**Table of crystals of space group Imm2 that contain arsenic with volume per atom, density and formation energy**

The following table holds volume per atom, density and formation energy of 11 crystals of space group Imm2 that contain arsenic, as computed with MACE-MPA-0 in MACE.

| crystal | volume per atom (Å³) | density (g/cm³) | formation energy (eV/atom) |
|---|---|---|---|
| Al2BSbAs2 | 21.66 | 4.30 | −0.1140 |
| Ga8As2PN5 | 15.47 | 5.42 | −0.1584 |
| AlIn2Sb2As | 31.46 | 5.06 | −0.1722 |
| In5Sb2As3 | 32.20 | 5.38 | −0.1809 |
| AlGa2Sb2As | 27.58 | 4.87 | −0.2250 |
| Ga3SbAs2 | 25.60 | 5.20 | −0.2683 |
| Al3BiAsP | 24.98 | 4.38 | −0.2788 |
| AlIn2AsP2 | 25.41 | 4.29 | −0.3494 |
| Al3SbAs2 | 25.20 | 3.87 | −0.3590 |
| Ga5As3P2 | 22.46 | 4.70 | −0.3870 |
| Al3Ga2As4P | 22.95 | 3.99 | −0.4506 |

For this set, knowing the volume per atom tells us little about the density. We compute density as mean atomic mass over volume per atom. For a mass in u and a volume in Å³, the factor 1.6605 converts the result to g/cm³. For the 3 entries that contain indium, the mean volume per atom comes to 29.69 Å³. The other entries give 23.24 Å³. The volume per atom is largest for In5Sb2As3 (32.20 Å³) and smallest for Ga8As2PN5 (15.47 Å³). Some of these crystals exist only on paper, and calculations like these do not show which of them can be made.